For 18 crystals that contain gallium, the table gives the transverse speed of sound, maximum zone-centre phonon frequency without LO shift, Young's modulus and density as calculated with PET-OMat-S+D3(BJ) in UPET. Calculations of this kind do not show whether all of these crystals can be made, and some exist only on paper.

```json
[
  {"crystal": "GaIn2Sb3 (P3m1)", "transverse speed of sound (km/s)": 1.87, "max. phonon at Γ, no LO shift (cm⁻¹)": 203, "Young's modulus (GPa)": 50.9, "density (g/cm³)": 5.58},
  {"crystal": "Ga4In3Sb7 (R3m)", "transverse speed of sound (km/s)": 1.94, "max. phonon at Γ, no LO shift (cm⁻¹)": 213, "Young's modulus (GPa)": 54.3, "density (g/cm³)": 5.56},
  {"crystal": "Al2Ga5InSb8 (Cm)", "transverse speed of sound (km/s)": 2.24, "max. phonon at Γ, no LO shift (cm⁻¹)": 318, "Young's modulus (GPa)": 66.8, "density (g/cm³)": 5.22},
  {"crystal": "GaAlSb2 (Cm)", "transverse speed of sound (km/s)": 2.46, "max. phonon at Γ, no LO shift (cm⁻¹)": 327, "Young's modulus (GPa)": 73.7, "density (g/cm³)": 4.87},
  {"crystal": "Ga4In3As7 (R3m)", "transverse speed of sound (km/s)": 2.33, "max. phonon at Γ, no LO shift (cm⁻¹)": 260, "Young's modulus (GPa)": 75.1, "density (g/cm³)": 5.37},
  {"crystal": "Ga4Sb2AsP (I-42m)", "transverse speed of sound (km/s)": 2.62, "max. phonon at Γ, no LO shift (cm⁻¹)": 324, "Young's modulus (GPa)": 89.5, "density (g/cm³)": 5.21},
  {"crystal": "Ga4In3P7 (R3m)", "transverse speed of sound (km/s)": 2.92, "max. phonon at Γ, no LO shift (cm⁻¹)": 377, "Young's modulus (GPa)": 96.4, "density (g/cm³)": 4.44},
  {"crystal": "AlGa2In2P5 (R3m)", "transverse speed of sound (km/s)": 3.09, "max. phonon at Γ, no LO shift (cm⁻¹)": 445, "Young's modulus (GPa)": 99.9, "density (g/cm³)": 4.11},
  {"crystal": "AlGa2As3 (Cm)", "transverse speed of sound (km/s)": 2.91, "max. phonon at Γ, no LO shift (cm⁻¹)": 374, "Young's modulus (GPa)": 100.4, "density (g/cm³)": 4.73},
  {"crystal": "AlGa2SbP2 (Cm)", "transverse speed of sound (km/s)": 3.08, "max. phonon at Γ, no LO shift (cm⁻¹)": 433, "Young's modulus (GPa)": 101.6, "density (g/cm³)": 4.27},
  {"crystal": "Al4GaAs4P (R3m)", "transverse speed of sound (km/s)": 3.30, "max. phonon at Γ, no LO shift (cm⁻¹)": 441, "Young's modulus (GPa)": 104.3, "density (g/cm³)": 3.79},
  {"crystal": "Ga2B2Sb2AsP (Pm)", "transverse speed of sound (km/s)": 2.80, "max. phonon at Γ, no LO shift (cm⁻¹)": 586, "Young's modulus (GPa)": 107.7, "density (g/cm³)": 5.38},
  {"crystal": "AlGa5As2P4 (Cm)", "transverse speed of sound (km/s)": 3.29, "max. phonon at Γ, no LO shift (cm⁻¹)": 425, "Young's modulus (GPa)": 115.4, "density (g/cm³)": 4.27},
  {"crystal": "Ga5AsP4 (Imm2)", "transverse speed of sound (km/s)": 3.31, "max. phonon at Γ, no LO shift (cm⁻¹)": 384, "Young's modulus (GPa)": 119.7, "density (g/cm³)": 4.39},
  {"crystal": "AlGa4P5 (R3m)", "transverse speed of sound (km/s)": 3.64, "max. phonon at Γ, no LO shift (cm⁻¹)": 458, "Young's modulus (GPa)": 125.2, "density (g/cm³)": 3.79},
  {"crystal": "TaGaC2 (P6_3mc)", "transverse speed of sound (km/s)": 2.48, "max. phonon at Γ, no LO shift (cm⁻¹)": 798, "Young's modulus (GPa)": 141.1, "density (g/cm³)": 8.46},
  {"crystal": "Y6ScGaN8 (C2/m)", "transverse speed of sound (km/s)": 4.19, "max. phonon at Γ, no LO shift (cm⁻¹)": 587, "Young's modulus (GPa)": 255.8, "density (g/cm³)": 5.88},
  {"crystal": "GaIn2N3 (Immm)", "transverse speed of sound (km/s)": 3.61, "max. phonon at Γ, no LO shift (cm⁻¹)": 535, "Young's modulus (GPa)": 262.8, "density (g/cm³)": 8.05}
]
```

At 4.19 km/s, the transverse speed of sound of Y6ScGaN8 is the highest in the table. At 1.87 km/s, that of GaIn2Sb3 is the lowest. Young's modulus and transverse speed of sound mostly rise together: a higher Young's modulus usually means a higher transverse speed of sound.

Compare TaGaC2 and AlGa2In2P5: the Young's modulus of TaGaC2 is higher (141.1 GPa against 99.9 GPa), but its transverse speed of sound is lower (2.48 km/s against 3.09 km/s). Down the group, the transverse speed of sound falls step by step: Ga4In3P7 2.92 km/s, Ga4In3As7 2.33 km/s, Ga4In3Sb7 1.94 km/s.